**Longitudinal speed of sound and transverse speed of sound across crystals of four elements**

The table below lists the longitudinal speed of sound and transverse speed of sound of 18 crystals of four elements, all calculated with PET-OMAD-S in UPET.

```
crystal      structure  longitudinal speed of sound (km/s)  transverse speed of sound (km/s)
Sc4AlInN6           Cm                               8.592                             5.059
GeSn2TeSe3          Cm                               3.331                             1.705
ZnCdTeSe          Pmm2                               3.601                             1.794
Zn2Sn2SbP3          C2                               4.552                             2.494
Cd8Te3SeS4        P3m1                               3.493                             1.529
Si4Ge4SnC         Imm2                               5.705                             3.190
CdSnTeSe           R3m                               3.267                             1.527
Na2MgSnSe4        C2/m                               3.913                             2.272
GaIn3Sb3P         Pmm2                               3.749                             2.014
ZnBeTeSe         I-4m2                               4.442                             2.487
MgZrGaRu         F-43m                               4.889                             2.213
MgZnCdTe3       P6_3mc                               3.420                             1.696
CuAgAu4Sn6          R3                               3.264                             1.474
Cd2AgCCl          Imma                               4.089                             1.948
Zr2SiGeO8          I-4                               7.858                             4.044
AlAgPtRu         F-43m                               4.695                             2.091
ZrTi3Si2Ge2         Pm                               6.532                             3.789
AlGaIn4As6        P3m1                               4.188                             2.283
```

- The highest longitudinal speed of sound in the table belongs to Sc4AlInN6 (8.592 km/s), and the lowest to CuAgAu4Sn6 (3.264 km/s).
- On the whole, crystals with a higher transverse speed of sound also have a higher longitudinal speed of sound. The tendency is not without exceptions.
- ZnBeTeSe goes against this: its transverse speed of sound is higher than that of MgZrGaRu (2.487 km/s against 2.213 km/s), yet its longitudinal speed of sound is lower (4.442 km/s against 4.889 km/s).
- Taking only the 3 crystals that contain silicon gives a mean longitudinal speed of sound of 6.698 km/s. The rest of the table gives 4.232 km/s.